## Lattice parameter b, band gap, mean nearest-neighbour distance and density for crystals of space group Pmma

The table lists 6 crystals of space group Pmma with their lattice parameter b, band gap, mean nearest-neighbour distance and density. All values were calculated with r2SCAN+rVV10 in the unnamed plane-wave code.

| crystal | b (Å) | band gap (eV) | mean nearest-neighbour distance (Å) | density (g/cm³) |
|---|---|---|---|---|
| TaVB4 | 3.1700 | 0.00 | 1.939 | 9.0 |
| VCrB4 | 3.0305 | 0.00 | 1.901 | 5.2 |
| WMoSe4 | 3.3033 | 1.00 | 2.527 | 8.0 |
| ZrTiO4 | 3.8826 | 2.44 | 1.981 | 4.4 |
| WMoS4 | 3.1721 | 0.99 | 2.402 | 6.2 |
| VWB4 | 3.1229 | 0.00 | 1.928 | 9.3 |

- The lattice parameter b ranges from 3.0305 Å for VCrB4 to 3.8826 Å for ZrTiO4.
- The band gap mostly rises with the lattice parameter b. Crystals with a larger lattice parameter b usually show a larger band gap.
- The lattice parameter b is almost equal for TaVB4 (3.1700 Å) and WMoS4 (3.1721 Å). The band gap is 0.00 eV for TaVB4 and 0.99 eV for WMoS4.